Point defects in crystals that contain manganese and their maximum atomic spin moment and density of states near the Fermi level

The maximum atomic spin moment and density of states near the Fermi level were calculated for 7 point defects in crystals that contain manganese. The method is PBE. The program is GPAW.

```
crystal    crystal structure                                             defect  max. spin moment of an atom (μB)  DOS within 0.4 eV of the Fermi level (states/eV per atom)
Mn4Se7S                   R3        Mn vacancy (next to 6 Se), cell of 23 atoms                             1.468                                                        0.6
VMnAlC                 P-6m2                                           12.5% Sn                             1.488                                                        0.8
LaMn2Si2              I4/mmm    25% Sb, −1.5% biaxial strain in the (001) plane                             1.982                                                        0.6
MnSn2                 I4/mcm                                             25% Mo                             2.744                                                        0.7
MnCo2Ge              Heusler                                           12.5% Ni                             3.060                                                        0.5
NaLiMn2S4               Pmm2                                             25% As                             3.499                                                        0.3
Ta4MnS8             P6_3/mmc  Mn-on-Ta antisite (site 2 of 2), cell of 26 atoms                             3.829                                                        0.3
```

The largest value of the maximum atomic spin moment is 3.829 μB, for the Mn-on-Ta antisite in Ta4MnS8. The smallest is 1.468 μB, for the Mn vacancy in Mn4Se7S. The density of states near the Fermi level and the maximum atomic spin moment tend to move in opposite directions. A higher density of states near the Fermi level mostly goes with a smaller maximum atomic spin moment. Compare MnSn2 with 25% Mo and the Mn vacancy in Mn4Se7S. MnSn2 with 25% Mo has a higher density of states near the Fermi level, 0.7 states/eV per atom against 0.6 states/eV per atom. Yet its maximum atomic spin moment is larger, 2.744 μB against 1.468 μB.